**The mean nearest-neighbour distance and surface energy of films that contain tantalum**

Here we summarize PET-OMat-S calculations in UPET 0.3.1 of the mean nearest-neighbour distance and surface energy for 21 films that contain tantalum.

| crystal | crystal structure | film | mean nearest-neighbour distance (Å) | surface energy (J/m²) |
|---|---|---|---|---|
| TiTaAl4(100) | P2/m | 6.0 Å | 2.724 | 1.676 |
| TaSeN(001) | P2_1/c | 8.4 Å | 2.153 | 0.938 |
| TaCrO4(010) | Cmmm | 6.6 Å | 1.958 | 0.513 |
| ZrTaC2(110) | P4/mmm | 9.2 Å | 2.228 | 1.335 |
| TaNbAsP(010) | Imm2 | 8.5 Å | 2.535 | 2.410 |
| HfTa2C3(10-10) | P-3m1 | 11.0 Å | 2.132 | 3.461 |
| TaVC2(10-10) | R-3m | 4.4 Å | 2.025 | 3.222 |
| Ta4GaSe8(001) | F-43m | 10.3 Å | 2.512 | 0.278 |
| ScTaFe2(110) | Heusler | 4.3 Å | 2.489 | 1.795 |
| TaNbC2(11-20) | P-6m2 | 9.3 Å | 2.094 | 1.889 |
| Ta5MoC6(100) | C2/m | 4.7 Å | 2.174 | 2.889 |
| TaSiC2(11-20) | P3m1 | 6.4 Å | 1.895 | 1.807 |
| Ta5Nb(100) | P2/m | 8.5 Å | 2.715 | 2.503 |
| Ta2NbSiC2(110) | I4mm | 6.6 Å | 2.196 | 1.640 |
| TaCo3(111) | Cu3Au type | 10.4 Å | 2.532 | 2.413 |
| TaNbN2(100) | Amm2 | 4.4 Å | 2.106 | 2.643 |
| TaW(100) | Cmmm | 6.4 Å | 2.670 | 3.311 |
| Ta2WSi6(001) | C222 | 13.0 Å | 2.555 | 1.906 |
| TiTaRu2(110) | Heusler | 8.8 Å | 2.624 | 2.143 |
| Ta6Al7(10-11) | R-3m | 13.1 Å | 2.654 | 1.916 |
| HfTaC2(110) | P4/mmm | 9.0 Å | 2.218 | 1.402 |

The mean nearest-neighbour distance is largest for TiTaAl4(100), with 2.724 Å, and smallest for TaSiC2(11-20), with 1.895 Å. Knowing the mean nearest-neighbour distance of a crystal here tells you little about its surface energy. With almost equal mean nearest-neighbour distance (2.535 Å for TaNbAsP(010), 2.512 Å for Ta4GaSe8(001)), these two still differ clearly in surface energy: 2.410 J/m² against 0.278 J/m².